# Calculated shear modulus and density of crystals that contain tin

The shear modulus and density in this table belong to 13 crystals that contain tin and result from calculations with PBEsol in VASP 6.6.1.

| crystal | shear modulus (GPa) | density (g/cm³) |
|---|---|---|
| Mg8Si3Sn (Pm-3m) | 39 | 2.5 |
| Al3Sn (Cmmm) | 11 | 4.3 |
| In2CdSnAsP3 (Cm) | 30 | 5.0 |
| SiGeSn2 (P-4m2) | 34 | 5.1 |
| ZrSi3GeSnN8 (R3m) | 126 | 5.5 |
| SiGeSn2O8 (Cmm2) | 117 | 6.2 |
| CdSnSe2 (R-3m) | 24 | 6.6 |
| SnC (zinc blende) | 88 | 6.8 |
| HfSiGeSnO8 (Pm) | 118 | 7.0 |
| AlFe2Sn (Heusler) | 97 | 8.2 |
| ZnSnBi2O6 (R3) | 31 | 8.7 |
| LiCdAuSn (F-43m) | 11 | 9.6 |
| LaSnPb2 (P4/mmm) | 26 | 9.9 |

The density goes up and down with no clear dependence on the shear modulus. The mean density is 5.3 g/cm³ for the 5 crystals that contain silicon and 7.4 g/cm³ for the rest.